### A computational survey of mean nearest-neighbour distance, density of states near the Fermi level and density in crystals of space group P4/mmm

For 8 crystals of space group P4/mmm, the mean nearest-neighbour distance, density of states near the Fermi level and density given below were computed with the unnamed plane-wave code at the PBE level. Unlike the other columns, the mean atomic mass is determined by the formula alone and not by the calculations.

| crystal | mean atomic mass (u) | mean nearest-neighbour distance (Å) | DOS within 0.2 eV of the Fermi level (states/eV per atom) | density (g/cm³) |
|---|---|---|---|---|
| Al2SnPbO6 | 47.59 | 2.0213 | 0.22 | 7.342 |
| Zn2Fe6BN | 49.06 | 2.0326 | 0.90 | 7.476 |
| Fe7CoN2 | 47.79 | 2.0421 | 1.03 | 7.365 |
| LiInO | 45.92 | 2.1821 | 0.16 | 5.510 |
| Sr2HfTaO6 | 63.07 | 2.2056 | 0.24 | 7.568 |
| CoIrSi4 | 60.58 | 2.3522 | 0.35 | 7.100 |
| TiGa5Co | 65.06 | 2.5385 | 0.42 | 6.986 |
| LaPd2As2 | 100.32 | 2.7227 | 0.39 | 8.257 |

Among the crystals considered, LaPd2As2 has the largest mean nearest-neighbour distance (2.7227 Å), while Al2SnPbO6 has the smallest (2.0213 Å). With some exceptions, the crystals with a higher mean atomic mass also show a larger mean nearest-neighbour distance. A counterexample is given by Zn2Fe6BN and LiInO. With a mean atomic mass of 49.06 u, Zn2Fe6BN exceeds LiInO (45.92 u) in this respect, but its mean nearest-neighbour distance, 2.0326 Å, is smaller than the 2.1821 Å found for LiInO.